**Calculated minimum direct gap and formation energy of crystals that contain tungsten**

This table holds calculated minimum direct gap and formation energy of 14 crystals that contain tungsten. Method: PBE, program: ABINIT. Unlike the other columns, mean atomic mass needs no calculation beyond the formula.

```
crystal          minimum direct gap (eV)  mean atomic mass (u)  formation energy (eV/atom)
WN2 (P6_3/mmc)                       1.7                    71                     −0.2776
WSnO5 (Pmc2_1)                       2.1                    55                     −1.7293
HfWH2O6 (R-3)                        2.6                    46                     −1.8850
W2MoO9 (Cmmm)                        1.0                    51                     −2.0220
Li6WO6 (R-3)                         3.4                    25                     −2.0905
WO3 (P6/mmm)                         1.4                    58                     −2.1233
WO3 (ReO3 type)                      1.7                    58                     −2.1256
WO3 (P4/nmm)                         0.6                    58                     −2.1556
WO3 (P4/ncc)                         0.6                    58                     −2.1557
Li6WSiO8 (Pm)                        3.4                    24                     −2.3300
Li2TiWO6 (R3)                        3.1                    34                     −2.4658
Li2ZrWO6 (R3)                        3.2                    38                     −2.5424
Li2HfWO6 (R3)                        3.2                    47                     −2.5762
HfWO5 (Pm)                           0.8                    63                     −2.6099
```

Among the 5 crystals that contain lithium, the mean minimum direct gap is 3.3 eV. Among the others it is 1.4 eV. A smaller minimum direct gap is mostly found in crystals whose mean atomic mass is higher. WN2 does not fit this trend. Its mean atomic mass is higher than that of WO3 (P4/nmm) (71 u against 58 u), yet its minimum direct gap is larger (1.7 eV against 0.6 eV).